# Notes on band gap and density of crystals that contain hydrogen

This table holds the band gap and density of 11 crystals that contain hydrogen, calculated with rev-vdW-DF2 in Quantum ESPRESSO 7.5.

```
crystal	band gap (eV)	density (g/cm³)
HBr (rock salt)	0.000	4.7
TlAuH4 (Cmmm)	0.000	8.4
CoSnH3 (Cmcm)	0.000	5.7
SnPbH8 (Amm2)	0.000	4.6
GePbH8 (Amm2)	0.000	4.6
HBr (P6_3/mmc)	0.991	3.8
MoSiH4N2 (Amm2)	1.410	3.0
GeH4 (C2/c)	1.558	1.9
HS (P4_12_12)	3.198	1.8
HC (P-3m1)	3.530	1.7
Mg3H4O5 (P-3m1)	3.812	2.6
```

On the whole, the band gap is smaller where the density is higher. One pair that does not fit is Mg3H4O5 (density 2.6 g/cm³, band gap 3.812 eV) and HS (density 1.8 g/cm³, band gap 3.198 eV). The density of Mg3H4O5 is higher, and still its band gap is larger.